**Band gap, volume per atom, density and refractive index for crystals that contain strontium**

The table below lists 9 crystals that contain strontium with their band gap, volume per atom, density and refractive index. All values were calculated with PBEsol in the unnamed plane-wave code.

| crystal | band gap (eV) | volume per atom (Å³) | density (g/cm³) | long-wavelength refractive index |
|---|---|---|---|---|
| SrCu4PbO4 (I-4m2) | 1.325 | 14.477 | 7.03 | 2.852 |
| BaSrTi2O6 (Fm-3m) | 1.833 | 12.161 | 5.69 | 2.553 |
| BaSrTe4O12 (Amm2) | 1.927 | 14.379 | 5.95 | 2.160 |
| BaSrZn2O4 (Amm2) | 2.191 | 14.361 | 6.07 | 2.110 |
| Ba2Sr2CaO5 (Cm) | 2.332 | 17.724 | 5.34 | 2.023 |
| SrO (rock salt) | 3.196 | 16.802 | 5.12 | 1.967 |
| SrHfO3 (R-3c) | 4.068 | 13.535 | 7.71 | 2.115 |
| BaSrZrSnO6 (P4_2/mmc) | 4.356 | 13.987 | 6.30 | 2.124 |
| SrF2 (Pnma) | 7.189 | 14.479 | 4.80 | 1.568 |

On the whole, a larger band gap goes with a lower refractive index in this table. Expect some exceptions. Compare BaSrZrSnO6 with Ba2Sr2CaO5: BaSrZrSnO6 has a larger band gap (4.356 eV versus 2.332 eV), and still its refractive index of 2.124 is higher than the 2.023 of Ba2Sr2CaO5. Among these crystals, SrCu4PbO4 has the highest refractive index (2.852) and SrF2 the lowest (1.568).